Point defects in crystals that contain cadmium, calculated distance to the site's neighbours and change in volume per atom

The table lists the distance to the site's neighbours and change in volume per atom of 6 point defects in crystals that contain cadmium, calculated with PBEsol in the unnamed code.

| crystal | crystal structure | defect | mean distance to neighbours (Å) | change in volume (%) |
|---|---|---|---|---|
| Mg2ZnCdO4 | P3m1 | N-doped, cell of 32 atoms | 2.003 | -0.35 |
| CdSbO3 | R3 | Ga-doped, cell of 40 atoms | 2.081 | -1.94 |
| CaCdC2O6 | R-3 | Lu-doped, cell of 40 atoms | 2.225 | 1.16 |
| CdS | rock salt | 6.25% Sb | 2.707 | 1.18 |
| ThCd2 | P6/mmm | 4.17% In | 2.926 | 0.02 |
| Cd3As2 | P4_2/nmc | Te-doped, cell of 40 atoms | 2.998 | 1.77 |

As a rule, the change in volume per atom is larger where the distance to the site's neighbours is larger. Against this, Ga-doped CdSbO3 has a larger distance to the site's neighbours than N-doped Mg2ZnCdO4 (2.081 Å against 2.003 Å) but a smaller change in volume per atom (-1.94 % against -0.35 %). Crystals that contain oxygen (3 in the table) average 2.103 Å in distance to the site's neighbours, the remaining ones 2.877 Å. The largest distance to the site's neighbours belongs to Te-doped Cd3As2 (2.998 Å), the smallest distance to the site's neighbours to N-doped Mg2ZnCdO4 (2.003 Å).